Calculated band gap and electron affinity for films with (010) faces

Listed below are 8 films with (010) faces together with their band gap and electron affinity, each obtained from an r2SCAN calculation in the unnamed code. The crystal structures were relaxed beforehand with PBEsol, a different method from the one used for the values here.

```
crystal            crystal structure    film  band gap (eV)  electron affinity (eV)
ScGe2SbTe5(010)                   Cm   8.9 Å          0.317                   4.420
Ga3InSbAs3(010)                   Cm  10.4 Å          0.917                   4.123
ZnBe2CdTe3Se(010)                 Cm  10.3 Å          2.345                   3.377
In2Ag3BiO6(010)                 C2/m  15.3 Å          1.788                   3.332
Sc2GaInN4(010)                P2_1/m   7.9 Å          0.964                   3.139
Mg5Se2S3(010)                     Cm   8.2 Å          3.630                   2.950
ZrTiPb2O6(010)                  Amm2  16.0 Å          2.872                   2.814
Ba2LaTaO6(010)                  C2/m  12.1 Å          2.974                   2.156
```

The band gap ranges from 0.317 eV for ScGe2SbTe5(010) up to 3.630 eV for Mg5Se2S3(010). Taken as a whole, the table suggests that a smaller band gap usually accompanies a larger electron affinity. An exception is ZnBe2CdTe3Se(010) compared with Sc2GaInN4(010): although the electron affinity of ZnBe2CdTe3Se(010) is larger (3.377 eV against 3.139 eV), its band gap is larger (2.345 eV against 0.964 eV).